### Calculated lattice parameter a, transverse speed of sound and maximum zone-centre phonon frequency without LO shift for crystals of space group Cmmm that contain oxygen

Listed below are 11 crystals of space group Cmmm that contain oxygen together with their lattice parameter a, transverse speed of sound and maximum zone-centre phonon frequency without LO shift, as obtained from calculations with PET-MAD-S 1.6 in UPET 0.3.1. Mean atomic masses are also listed. They follow from the formula of each crystal rather than from the calculations.

| crystal | a (Å) | mean atomic mass (u) | transverse speed of sound (km/s) | max. phonon at Γ, no LO shift (cm⁻¹) |
|---|---|---|---|---|
| W2MoO9 | 7.38 | 50.6 | 4.4 | 924.28 |
| CrW2O9 | 7.35 | 47.0 | 4.5 | 920.67 |
| NbWO4 | 7.01 | 56.8 | 3.6 | 712.76 |
| BiVO4 | 6.93 | 54.0 | 3.1 | 656.69 |
| InSbS2O2 | 6.69 | 55.4 | 2.8 | 627.72 |
| WGeO4 | 6.48 | 53.4 | 4.0 | 789.69 |
| HfGeO4 | 6.48 | 52.5 | 4.0 | 827.31 |
| VInS2O2 | 6.42 | 43.6 | 3.1 | 649.16 |
| TiGeO4 | 6.37 | 30.7 | 5.1 | 810.06 |
| TiSO4 | 6.34 | 24.0 | 4.6 | 664.39 |
| SiGeO4 | 6.05 | 27.5 | 5.8 | 888.46 |

Of all crystals listed, SiGeO4 shows the highest transverse speed of sound (5.8 km/s). At the other end of the range stands InSbS2O2, with 2.8 km/s. Ordering the crystals by mean atomic mass shows that the transverse speed of sound mostly runs the other way. Those with a higher mean atomic mass usually have a lower transverse speed of sound. The trend does not hold for all pairs. The mean atomic mass of WGeO4 is higher than that of VInS2O2 (53.4 u against 43.6 u), but its transverse speed of sound is higher (4.0 km/s against 3.1 km/s).